## The longitudinal speed of sound, transverse speed of sound and mean nearest-neighbour distance of crystals of space group P3m1

For this comparison I took 9 crystals of space group P3m1 and calculated their longitudinal speed of sound, transverse speed of sound and mean nearest-neighbour distance with PET-OMat-S, using UPET.

| crystal | longitudinal speed of sound (km/s) | transverse speed of sound (km/s) | mean nearest-neighbour distance (Å) |
|---|---|---|---|
| TaSi5C6 | 8.8 | 5.17 | 1.92 |
| Si2SnC3 | 8.5 | 5.26 | 1.93 |
| CdCu2O3 | 4.6 | 1.57 | 2.00 |
| YGaN2 | 5.7 | 2.54 | 2.05 |
| Ti3Cr3Al2C4 | 8.0 | 4.74 | 2.16 |
| Hf2NbMoN4 | 6.4 | 3.58 | 2.24 |
| AlGa2Sb2P | 4.6 | 2.65 | 2.54 |
| Cd2HgSe2S | 3.4 | 1.62 | 2.64 |
| InAu2PdSb | 2.9 | 0.97 | 2.79 |

- The mean nearest-neighbour distances range from 1.92 Å for TaSi5C6 up to 2.79 Å for InAu2PdSb.
- As a rule of thumb, the mean nearest-neighbour distance and the longitudinal speed of sound pull in opposite directions here: where the mean nearest-neighbour distance is larger, the longitudinal speed of sound tends to be lower.
- The rule does not hold for Hf2NbMoN4 compared with CdCu2O3. Its mean nearest-neighbour distance is larger (2.24 Å versus 2.00 Å), but its longitudinal speed of sound is higher (6.4 km/s versus 4.6 km/s).

I should add that calculations of this kind say nothing about whether every one of these crystals can be made. Some exist only on paper.